# Results for crystals of space group Imm2: density of states near the Fermi level, volume per atom and Young's modulus

I ran PBEsol calculations in the unnamed plane-wave code for 16 crystals of space group Imm2, and the table gives the resulting density of states near the Fermi level, volume per atom and Young's modulus.

```
crystal    DOS within 0.2 eV of the Fermi level (states/eV per atom)  volume per atom (Å³)  Young's modulus (GPa)
TiTaSiC3                                                       0.267                   9.8                  435.8
VMoN2                                                          0.463                   9.1                  602.1
TiVGe2                                                         0.688                  14.9                  101.9
HfTaMoC3                                                       0.378                  11.0                  506.7
TiTaNbC3                                                       0.315                  10.6                  532.7
TiMo3N2                                                        0.382                  11.7                  396.4
WMo3C4                                                         0.194                  10.2                  652.6
Ga3As2N                                                        0.038                  18.2                  130.8
GeSn2Pb2                                                       0.203                  34.9                   41.4
Cu2GeSe2S                                                      0.184                  20.1                   76.7
ZrAu7Pt                                                        0.554                  17.2                   64.2
TiTaVC3                                                        0.383                   9.9                  530.1
TiTaWC3                                                        0.344                  10.3                  552.7
Cu2GeTe3                                                       0.178                  26.2                   62.2
Ti2RuMoN2                                                      0.385                  11.4                  326.0
ZrNb2CN2                                                       0.328                  11.2                  429.9
```

At the upper end of the Young's modulus values is WMo3C4 with 652.6 GPa. At the lower end is GeSn2Pb2 with 41.4 GPa. As a rule, though not without exceptions, a higher Young's modulus goes together with a smaller volume per atom in this table. An exception is TiTaNbC3: its Young's modulus (532.7 GPa) is higher than that of TiTaSiC3 (435.8 GPa), yet its volume per atom (10.6 Å³) is larger than that of TiTaSiC3 (9.8 Å³). TiTaWC3 and TiTaVC3 do not follow the tendency either. For TiTaWC3 the Young's modulus is higher (552.7 GPa, as opposed to 530.1 GPa for TiTaVC3), whereas its volume per atom is larger, 10.3 Å³ compared with 9.9 Å³. A mean Young's modulus of 70.5 GPa is found for the 4 crystals that contain germanium, compared with 430.0 GPa for the remainder.